## Band gap and mean nearest-neighbour distance for crystals of space group C2 that contain phosphorus: calculated values

The table below lists band gap and mean nearest-neighbour distance for 9 crystals of space group C2 that contain phosphorus, all calculated with PBEsol in VASP.

| crystal | band gap (eV) | mean nearest-neighbour distance (Å) |
|---|---|---|
| Al3InAs2P2 | 1.5 | 2.4131 |
| Si3Ge3P8 | 0.0 | 2.2827 |
| Al3Ga6In2SbP12 | 0.0 | 2.3763 |
| AlGaP2Se8 | 0.9 | 2.2630 |
| In5As3P2 | 0.0 | 2.5772 |
| Tl2CuAgSn4P8 | 0.0 | 2.4279 |
| AlGaP2S8 | 1.8 | 2.0858 |
| AlCuAs2P2 | 0.8 | 2.3261 |
| AlGaP2O8 | 4.9 | 1.5773 |

Look at AlGaP2O8 4.9 eV, AlGaP2S8 1.8 eV, AlGaP2Se8 0.9 eV: a single element moves down its group, and the band gap goes down every time. On the whole, a crystal with a larger mean nearest-neighbour distance usually has a smaller band gap. The tendency does not hold for Al3InAs2P2 and Si3Ge3P8. The mean nearest-neighbour distance is 2.4131 Å for Al3InAs2P2 and 2.2827 Å for Si3Ge3P8, while the band gap is 1.5 eV and 0.0 eV respectively, so the band gap of Al3InAs2P2 is larger.